Calculated change in volume per atom and distance to the site's neighbours of point defects in crystals that contain silicon

All values in the table are calculated. They cover the change in volume per atom and distance to the site's neighbours of 8 point defects in crystals that contain silicon and come from r2SCAN runs in VASP.

| crystal | crystal structure | defect | change in volume (%) | mean distance to neighbours (Å) |
|---|---|---|---|---|
| Hf2SiAs3 | P-4m2 | 12.5% Zr | 0.4 | 2.814 |
| Si5Sn3 | Pm | 10% B | -5.3 | 2.241 |
| Si3Sn3N8 | Pm | Bi-doped, cell of 28 atoms | 5.4 | 2.194 |
| NiSi | P2_13 | 25% Al | 11.3 | 2.520 |
| NiRuSi2 | P2_1 | 25% Ir | 0.4 | 2.650 |
| WSi4C5 | R3m | 20% P | 7.0 | 2.349 |
| W3MoSi8 | Cmmm | Ta-doped, cell of 36 atoms | 0.6 | 2.628 |
| Si3Sn | P3m1 | Al-doped, cell of 36 atoms | -1.2 | 2.432 |

In this table there is no clear relation between change in volume per atom and distance to the site's neighbours. At the top end, NiSi with 25% Al reaches a change in volume per atom of 11.3 %, and at the bottom end Si5Sn3 with 10% B has -5.3 %.